The volume per atom, formation energy and minimum direct gap of 14 crystals that contain fluorine in this table come from PBEsol+D3(BJ) calculations in SIESTA. Mean atomic mass is fixed by the formula, so it is not a result of these calculations.

| crystal | structure | volume per atom (Å³) | formation energy (eV/atom) | mean atomic mass (u) | minimum direct gap (eV) |
|---|---|---|---|---|---|
| BaBiS2F | P4/nmm | 23.607 | -2.0001 | 86 | 0.77 |
| SrBiS2F | P4/nmm | 21.877 | -2.0235 | 76 | 0.78 |
| CaBiS2F | P4/nmm | 20.574 | -1.9767 | 66 | 0.78 |
| CsCdCO3F | P-6m2 | 15.161 | -1.8221 | 46 | 1.63 |
| NaCdCO3F | P-6m2 | 12.855 | -1.7548 | 31 | 2.27 |
| LaAgF4 | R-3m | 15.614 | -3.0856 | 54 | 2.41 |
| CsPbF3 | cubic perovskite | 21.862 | -2.6555 | 79 | 2.56 |
| CdF2 | rutile | 15.160 | -2.1633 | 50 | 2.84 |
| LaOF | R-3m | 15.384 | -3.9980 | 58 | 4.29 |
| RbCdF3 | cubic perovskite | 16.847 | -2.5935 | 51 | 4.70 |
| KCdF3 | cubic perovskite | 16.602 | -2.5450 | 42 | 4.78 |
| LuOF | R-3m | 12.147 | -4.0211 | 70 | 5.14 |
| RbF | rock salt | 21.083 | -2.9639 | 52 | 5.96 |
| SrF2 | fluorite | 15.473 | -4.2200 | 42 | 7.19 |

The formation energy and the minimum direct gap tend to move in opposite directions: a higher formation energy mostly comes with a smaller minimum direct gap. The trend fails for KCdF3 against LaAgF4. Formation energy: -2.5450 eV/atom and -3.0856 eV/atom. Minimum direct gap: 4.78 eV and 2.41 eV. So KCdF3 has the higher formation energy, yet its minimum direct gap is larger.

NaCdCO3F is also an exception. Its formation energy is higher than that of BaBiS2F (-1.7548 eV/atom against -2.0001 eV/atom), yet its minimum direct gap is larger (2.27 eV against 0.77 eV). The 3 crystals that contain sulfur have a mean minimum direct gap of 0.78 eV, the others one of 3.98 eV. The minimum direct gap is largest for SrF2, at 7.19 eV, and smallest for BaBiS2F, at 0.77 eV.